Crystals that contain manganese: density of states near the Fermi level and degree of spin polarisation near the Fermi level

The table lists the density of states near the Fermi level and degree of spin polarisation near the Fermi level of 12 crystals that contain manganese, calculated with PW91 in VASP 6.6.1. Structural relaxation preceded these calculations and used PBE.

| crystal | structure | DOS within 0.2 eV of the Fermi level (states/eV per atom) | degree of spin polarisation (%) |
|---|---|---|---|
| MnCrB8 | C2/m | 0.2 | 30 |
| Sc2MnSiN4 | P-6m2 | 0.3 | 43 |
| MnCuAuPt | Pmm2 | 0.3 | 1 |
| NbMnP2 | P-3m1 | 0.6 | 10 |
| MnFeNi3Pt3 | P4mm | 0.8 | 33 |
| MnFeNi6 | P4/mmm | 0.8 | 35 |
| MnFePd6 | Fm-3m | 0.9 | 25 |
| V3Mn3Ga2N2 | P-4m2 | 0.9 | 1 |
| MnNi2Pt | Pmm2 | 1.0 | 5 |
| MnCoNi3Pt3 | P4mm | 1.2 | 53 |
| MnNi3Pt3Ru | P4mm | 1.4 | 14 |
| MnCo | C2/m | 1.7 | 16 |

The degree of spin polarisation near the Fermi level and the density of states near the Fermi level vary here without a clear connection.